# Table: minimum direct gap and mean nearest-neighbour distance of crystals that contain nitrogen

Using VASP at the PBEsol level, we calculated the minimum direct gap and mean nearest-neighbour distance of 11 crystals that contain nitrogen. The values are listed below. Unlike the other columns, the mean atomic mass was not calculated. It is fixed by the formula of each crystal.

```
crystal     structure  minimum direct gap (eV)  mean atomic mass (u)  mean nearest-neighbour distance (Å)
Sc2AlN3          C2/c                     1.47                  26.5                               2.1249
Al3InN4          Pmmm                     3.11                  31.5                               2.0507
Y2Al3GaN6          Cm                     2.49                  34.4                               1.9528
YGa2BN4            Pm                     1.75                  36.9                               1.7897
Zn3SiGe2N6       C2/m                     1.09                  37.8                               2.0095
Y2Sc3GaN6        P3m1                     1.01                  38.9                               2.2605
YAl2InN4       P4/mmm                     0.94                  39.2                               2.1703
Si3Sn3N8          P-6                     1.43                  39.5                               1.8203
AlGaInN3       Cmc2_1                     1.39                  42.3                               1.9357
Y2AlInN4        P-4m2                     0.88                  47.0                               2.1149
GaIn4N5          R-3m                     0.29                  59.9                               2.2718
```

If the crystals are compared in pairs, the one with the higher mean atomic mass usually has the smaller minimum direct gap. Compare Y2Al3GaN6 with Sc2AlN3: Y2Al3GaN6 has the higher mean atomic mass (34.4 u against 26.5 u) but the larger minimum direct gap (2.49 eV against 1.47 eV). The minimum direct gap ranges from 0.29 eV for GaIn4N5 to 3.11 eV for Al3InN4.